# Density of states near the Fermi level and work function of films with (110) faces

Using GPAW 26.7.0 with PBE, we computed the density of states near the Fermi level and work function of 12 films with (110) faces. The results are listed in the table. For the geometry, structures that had previously been relaxed with PBEsol were used.

| crystal | crystal structure | film | DOS within 0.2 eV of the Fermi level (states/eV per atom) | work function (eV) |
|---|---|---|---|---|
| V(110) | bcc | 4.2 Å | 1.747 | 4.7 |
| ScZrCu2(110) | P4/mmm | 4.5 Å | 1.373 | 3.5 |
| Co(110) | – | 9 Å, Co at the surface | 1.096 | 4.5 |
| FePt(110) | P4/mmm | 9.5 Å | 0.895 | 4.9 |
| NbZn2Fe(110) | P4/mmm | 5.8 Å | 0.779 | 4.2 |
| HfCo(110) | – | 9 Å, Hf at the surface | 0.669 | 3.9 |
| NiRuGe2(110) | P4/mmm | 8.5 Å | 0.651 | 4.6 |
| MnBe2Co(110) | Heusler | 7.4 Å | 0.625 | 4.8 |
| NiCuSe2S2(110) | P2/m | 5.8 Å | 0.588 | 5.0 |
| NbWC2(110) | P4/mmm | 8.8 Å | 0.523 | 4.0 |
| ZnAlPd(110) | half-Heusler | 10.4 Å | 0.424 | 4.3 |
| ZrSi2(110) | Cmcm | 14.3 Å | 0.335 | 3.1 |

At the top end, the work function of NiCuSe2S2(110) was 5.0 eV. At the bottom end was ZrSi2(110), with a work function of 3.1 eV. Across the table, the density of states near the Fermi level did not follow the work function in any clear way.